# Crystals of space group R-3m that contain oxygen: computed minimum direct gaps

For 7 crystals of space group R-3m that contain oxygen we compute the minimum direct gaps with BLYP in Quantum ESPRESSO. The table gives the values. We first relax all structures with PBEsol and then run the calculations on them. The column for the mean atomic mass follows from each formula and needs no calculation.

| crystal | mean atomic mass (u) | minimum direct gap (eV) |
|---|---|---|
| Li2NbCo3O8 | 29 | 1.04 |
| InAgO2 | 64 | 1.12 |
| Li2VCo3O8 | 26 | 0.33 |
| HfSnO4 | 60 | 2.91 |
| Li2Co3SbO8 | 31 | 1.03 |
| ZrHfO4 | 56 | 3.78 |
| Li2TaCo3O8 | 36 | 1.14 |

Sorting by minimum direct gap, we find that the mean atomic mass mostly rises along with it. A comparison of ZrHfO4 and InAgO2 runs against this tendency. ZrHfO4 has the larger minimum direct gap of the two (3.78 eV against 1.12 eV), while its mean atomic mass (56 u) is lower than that of InAgO2 (64 u). The 4 crystals that contain lithium have a mean minimum direct gap of 0.89 eV, and the others have one of 2.60 eV.